Here we give the elastic constant C12 and minimum optical phonon frequency of 10 crystals of three elements. The values come from PBEsol calculations in VASP 6.6.1.

```
crystal                C12 (GPa)  min. optical phonon at Γ (cm⁻¹)
BaLi4P2 (I4_1/amd)           2.1                               32
Ag3IBr2 (I4/mmm)            46.1                               25
LiMgSb (P4/nmm)             32.5                               69
ZrSi4C5 (I-4)              134.6                              226
HfInAu (half-Heusler)       97.5                              139
NaS3N (R-3c)                28.8                              -52
GaInPt (half-Heusler)      100.8                              135
YAgS2 (P3m1)                53.0                               66
ZnSiN2 (R-3m)              132.0                               96
HfAlAu2 (Heusler)          152.4                               83
```

The minimum optical phonon frequency and the elastic constant C12 tend to rise together. A higher minimum optical phonon frequency usually comes with a higher elastic constant C12. Compare HfInAu and HfAlAu2: minimum optical phonon frequency 139 cm⁻¹ and 83 cm⁻¹, elastic constant C12 97.5 GPa and 152.4 GPa. Here the crystal with the higher minimum optical phonon frequency has the lower elastic constant C12, against the trend. The elastic constant C12 is highest for HfAlAu2 (152.4 GPa) and lowest for BaLi4P2 (2.1 GPa).

Imaginary phonon frequencies are written here as negative numbers. If a structure has one, it is not stable in this form.